## Crystals that contain magnesium, calculated effective hole mass and mean nearest-neighbour distance

Each row gives effective hole mass and mean nearest-neighbour distance for one of 16 crystals that contain magnesium. The values come from r2SCAN calculations in VASP.

| crystal | structure | hole mass (mₑ) | mean nearest-neighbour distance (Å) |
|---|---|---|---|
| Mg4SiGe | P4/nmm | 0.2 | 2.74 |
| Mg5TeSe4 | I4/m | 0.4 | 2.69 |
| MgSn2SeS2 | I4/mmm | 0.2 | 2.67 |
| Mg2GaCuTe4 | I-42m | 0.4 | 2.66 |
| MgCd2Se3 | I-4m2 | 0.3 | 2.61 |
| Mg4As2Te | P-6m2 | 0.5 | 2.58 |
| Mg6TeSe3S2 | P3m1 | 0.5 | 2.53 |
| MgCd4S5 | I-4 | 0.4 | 2.50 |
| Mg2Cd3Hg3S8 | P222 | 0.4 | 2.49 |
| Mg5ZnTeSe3S2 | Pm | 0.6 | 2.49 |
| Mg3Zn5CdSe9 | P31m | 0.4 | 2.49 |
| MgZn5TeSe3S2 | Pm | 0.4 | 2.41 |
| MgZn3Cd2O6 | P1 | 0.6 | 2.00 |
| MgZnO2 | Cm | 1.1 | 1.97 |
| MgZn2GaInO6 | Pm | 1.0 | 1.97 |
| Mg2SiGeO6 | Cm | 2.8 | 1.75 |

For Mg4SiGe the mean nearest-neighbour distance is 2.74 Å, the largest value here. For Mg2SiGeO6 it is 1.75 Å, the smallest value. Where the effective hole mass is larger, the mean nearest-neighbour distance is mostly smaller. An exception: Mg4As2Te has a larger effective hole mass than Mg2Cd3Hg3S8 (0.5 mₑ against 0.4 mₑ), yet its mean nearest-neighbour distance of 2.58 Å is larger than the 2.49 Å of Mg2Cd3Hg3S8. Another case is Mg6TeSe3S2 compared with MgZn5TeSe3S2. Mg6TeSe3S2 has the larger effective hole mass of the two, 0.5 mₑ, while MgZn5TeSe3S2 has 0.4 mₑ. However, the mean nearest-neighbour distance of Mg6TeSe3S2 is 2.53 Å, which is larger than the value for MgZn5TeSe3S2, 2.41 Å.